Logged here are 7 point defects in crystals that contain indium with their distance to the site's neighbours and change in volume per atom, computed at the LDA level using CP2K.

| crystal | crystal structure | defect | mean distance to neighbours (Å) | change in volume (%) |
|---|---|---|---|---|
| InSb | I-4m2 | 25% Pb, +1.5% biaxial strain in the (001) plane | 2.93 | 2.97 |
| Ga4In3As5P2 | R3m | 6.67% Te | 2.74 | 1.95 |
| InP | rock salt | Pb-doped, cell of 32 atoms | 2.79 | 0.81 |
| AlGa2In3P6 | P3m1 | 5.56% Ge | 2.53 | 0.44 |
| GaInSbAs | R3m | Cd-doped, cell of 28 atoms | 2.67 | −0.83 |
| InSbTe2S | R3m | Se-doped, cell of 35 atoms | 2.76 | −0.98 |
| GaIn3Se4 | P3m1 | 16.7% Ge | 2.48 | −1.13 |

The largest change in volume per atom in the table belongs to InSb with 25% Pb (2.97 %), and the smallest to GaIn3Se4 with 16.7% Ge (−1.13 %). By and large, the distance to the site's neighbours rises with the change in volume per atom. Crystals whose change in volume per atom is larger tend to have a distance to the site's neighbours that is larger. Compare AlGa2In3P6 with 5.56% Ge and Se-doped InSbTe2S. Although AlGa2In3P6 with 5.56% Ge has the larger change in volume per atom (0.44 %, with −0.98 % for Se-doped InSbTe2S), its distance to the site's neighbours is smaller, at 2.53 Å against 2.76 Å.